We calculate the surface energy and electron affinity of 11 films with (100) faces with PBEsol, using VASP 6.6.1, and collect the values in the table below.

```
crystal          crystal structure    film  surface energy (J/m²)  electron affinity (eV)
SnO2(100)                 P4_2/mnm   4.8 Å                  1.278                    6.25
GeSnO4(100)                   Cmmm  12.9 Å                  1.160                    7.20
Ga2AsP(100)                  P-4m2   9.8 Å                  0.778                    4.35
In3SbAsP(100)                 Imm2  10.9 Å                  0.520                    4.17
CdAg2SiTe4(100)              I-42m  15.7 Å                  0.461                    4.65
MgZn2Te2Se(100)               Imm2   4.3 Å                  0.285                    3.17
AgBiSCl2(100)                 Cmcm   8.0 Å                  0.273                    4.32
LiCuO2(100)                   C2/m   5.0 Å                  0.239                    5.68
MgHg4Te5(100)                I-4m2   6.9 Å                  0.233                    4.15
HgTe(100)              zinc blende   9.2 Å                  0.176                    4.28
RbAuO2(100)                   Cmcm   4.7 Å                  0.156                    1.66
```

The surface energy is highest for SnO2(100), at 1.278 J/m², and lowest for RbAuO2(100), at 0.156 J/m². The surface energy and the electron affinity largely go together: a higher surface energy usually comes with a larger electron affinity.

The tendency does not hold for In3SbAsP(100) and LiCuO2(100). With 0.520 J/m² against 0.239 J/m², In3SbAsP(100) has the higher surface energy, yet its electron affinity is smaller: 4.17 eV against 5.68 eV. Likewise, MgZn2Te2Se(100) has a higher surface energy than HgTe(100) (0.285 J/m² versus 0.176 J/m²) and still has an electron affinity that is smaller, with 3.17 eV against 4.28 eV.